## The change in volume per atom and distance to the site's neighbours of point defects in crystals that contain germanium compared

Consider the 10 point defects in crystals that contain germanium in the table below, whose change in volume per atom and distance to the site's neighbours have been obtained from SevenNet-0 calculations run in SevenNet.

\begin{tabular}{lrrrr}
\hline
crystal & crystal structure & defect & change in volume (\%) & mean distance to neighbours (Å) \\
\hline
GeSn3O8 & Pmmm & F-doped, cell of 24 atoms & 2.424 & 2.1965 \\
Si5Ge2C3 & C2 & 6.67\% Al & 0.567 & 2.0729 \\
SiGe5N8 & I-4 & 20\% Ga & 2.370 & 1.9031 \\
Ge & diamond & 3.12\% P & -0.746 & 2.4224 \\
CeLuMgGe2 & Cmmm & 25\% Si & -1.424 & 2.9353 \\
GeO2 & P4\_2/mnm & N-doped, cell of 24 atoms & 1.117 & 1.9452 \\
ZrHfGe2O8 & I-4 & F-doped, cell of 24 atoms & 2.104 & 2.1093 \\
BeGeAsP & R3m & 25\% S & -1.859 & 2.2231 \\
Zn2GeSnO6 & R3 & N-doped, cell of 40 atoms & 0.323 & 2.0368 \\
Si9Ge & R3m & P-doped, cell of 30 atoms & -0.303 & 2.4130 \\
\hline
\end{tabular}

Of all the crystals in the table, CeLuMgGe2 with 25% Si has the largest distance to the site's neighbours, 2.9353 Å, and SiGe5N8 with 20% Ga the smallest, 1.9031 Å. There is a general tendency for the distance to the site's neighbours to be smaller in crystals whose change in volume per atom is larger, even if not every pair follows it. A case that runs against it is F-doped GeSn3O8, whose change in volume per atom of 2.424 % exceeds the 1.117 % of N-doped GeO2, while its distance to the site's neighbours of 2.1965 Å is larger than the value for N-doped GeO2, 1.9452 Å.